**Table: lattice parameter c and lattice parameter b for crystals of space group Pmmm that contain tellurium**

Below are calculated lattice parameter c and lattice parameter b for 11 crystals of space group Pmmm that contain tellurium. The method throughout is LDA, and the code is CP2K. Unlike the other columns, the mean atomic mass is simply worked out from the formula.

| crystal | c (Å) | b (Å) | mean atomic mass (u) |
|---|---|---|---|
| Cd3SiTe | 7.47 | 5.30 | 98.58 |
| Cd4TeSeS2 | 7.94 | 5.62 | 90.04 |
| Ge4TeSeS2 | 7.79 | 5.53 | 70.15 |
| Mg2Cd2Te3Se | 8.30 | 5.89 | 91.90 |
| SnPb3TeSe2S | 8.49 | 6.04 | 132.24 |
| Pb4TeSe2S | 8.53 | 6.08 | 143.30 |
| Cd2Hg2Te3Se | 8.35 | 5.90 | 135.97 |
| Mg3SiTe | 6.39 | 4.91 | 45.72 |
| Cd2Ge2Te3Se | 8.25 | 5.87 | 103.98 |
| Hg3SiTe | 7.42 | 5.23 | 151.49 |
| Sn4TeSe2S | 8.35 | 5.97 | 99.06 |

Of all the entries, Pb4TeSe2S has the largest lattice parameter b, at 6.08 Å, and Mg3SiTe has the smallest, at 4.91 Å. There is a rough trend in the table: a larger lattice parameter c mostly comes with a larger lattice parameter b. The 8 crystals that contain selenium have a mean lattice parameter b of 5.86 Å. The others average 5.15 Å.